The mean nearest-neighbour distance and minimum direct gap of 9 sheets that contain selenium are shown below. They were computed with the unnamed plane-wave code at the PBEsol level.

```
crystal        mean nearest-neighbour distance (Å)  minimum direct gap (eV)
Bi2Sb2Te2SeS3                                2.771                    1.269
Sc3BiTe5Se                                   2.804                    0.669
In4TeSe2S                                    2.623                    1.290
Pb2SeS                                       2.726                    1.263
Sc4GeSnTe4Se4                                2.706                    0.171
ScAsTeSe2                                    2.716                    0.282
MoTeSe                                       2.575                    1.382
Ga2SbAsTe3Se3                                2.543                    0.624
Sc2In2Te2SeS3                                2.620                    0.246
```

The mean nearest-neighbour distance does not follow the minimum direct gap in any clear way here. Among these crystals, the minimum direct gap is largest for MoTeSe and smallest for Sc4GeSnTe4Se4. The values are 1.382 eV and 0.171 eV.